# Exercise: density, volume per atom and band gap for a set of crystals that contain oxygen

In the table, 7 crystals that contain oxygen appear with their density, volume per atom and band gap. Each value was calculated with PBE in CP2K 2026.2.

```
crystal    structure  density (g/cm³)  volume per atom (Å³)  band gap (eV)
IrO2        fluorite            12.31                  10.1            0.0
Ca2TiRuO6       I4/m             4.62                  11.7            0.0
LiPd2AsO4     P4/nmm             5.71                  13.0            0.6
Re2MoO9       P4/mmm             6.27                  13.5            0.0
CsYSn2O6       I-42m             6.43                  14.3            0.5
AlPO4           P2_1             2.11                  16.0            5.4
TiO2        P6_3/mmc             1.78                  24.8            3.2
```

Crystals with a larger band gap mostly had a larger volume per atom as well, though the tendency was not strict. This did not hold for LiPd2AsO4 and Re2MoO9. Although the band gap was larger for LiPd2AsO4 (0.6 eV) than for Re2MoO9 (0.0 eV), the volume per atom of LiPd2AsO4 (13.0 Å³) was smaller than that of Re2MoO9 (13.5 Å³). At one end of the range stood TiO2, with a volume per atom of 24.8 Å³, the largest volume per atom in the table. At the other end stood IrO2, with 10.1 Å³.

As is usual for PBE, the calculated band gaps were likely smaller than measured ones. It should be kept in mind that calculations like these do not show whether all of these crystals can be made. Some exist only on paper.